**Crystals that contain tantalum: calculated minimum optical phonon frequency, longitudinal speed of sound and Young's modulus**

For 10 crystals that contain tantalum, the minimum optical phonon frequency, longitudinal speed of sound and Young's modulus listed in the table are results of calculations carried out with SevenNet 0.13.0 at the SevenNet-0 level. Only the mean atomic mass is independent of the calculations, being determined by the formula alone.

```
crystal      structure  min. optical phonon at Γ (cm⁻¹)  mean atomic mass (u)  longitudinal speed of sound (km/s)  Young's modulus (GPa)
TaV2MoO8          Cmmm                           -434.3                 42.23                                 6.4                    142
YTaPt2            Amm2                             56.4                165.00                                 3.8                     93
TaWMoP3             R3                             69.5                 92.28                                 5.4                    177
TaNbN2            P3m1                             66.2                 75.47                                 5.4                    134
TaNbW4           F-43m                             35.2                168.20                                 4.5                    155
TaZn2N3           C2/m                             32.5                 58.96                                 5.3                    144
ZrTaCN            R-3m                             56.5                 74.55                                 6.2                    264
TaW2CN2             Cm                             97.4                 98.11                                 5.6                    308
TiTaNbN3          Amm2                            103.6                 60.62                                 7.3                    379
TaNiSi    half-Heusler                            227.6                 89.24                                 4.5                     84
```

The data suggest that the longitudinal speed of sound is generally higher in crystals whose Young's modulus is higher. One pair that goes against it is TaWMoP3 and TaV2MoO8. Although TaWMoP3 has the higher Young's modulus, 177 GPa compared with 142 GPa, its longitudinal speed of sound of 5.4 km/s is lower than the 6.4 km/s of TaV2MoO8.

A similar exception appears for TaNbW4 and TaNbN2. Here TaNbW4 shows the higher Young's modulus (155 GPa versus 134 GPa), and yet the longitudinal speed of sound of TaNbW4, 4.5 km/s, is lower than the 5.4 km/s obtained for TaNbN2. Those 5 crystals in the table that contain nitrogen show a mean Young's modulus of 246 GPa, the rest one of 130 GPa. Where the table reports a negative phonon frequency, this should be read as an imaginary frequency, which in turn shows that the crystal is not stable in the form considered. Calculations of this kind do not show whether all of these crystals can be made, and some of them exist only on paper.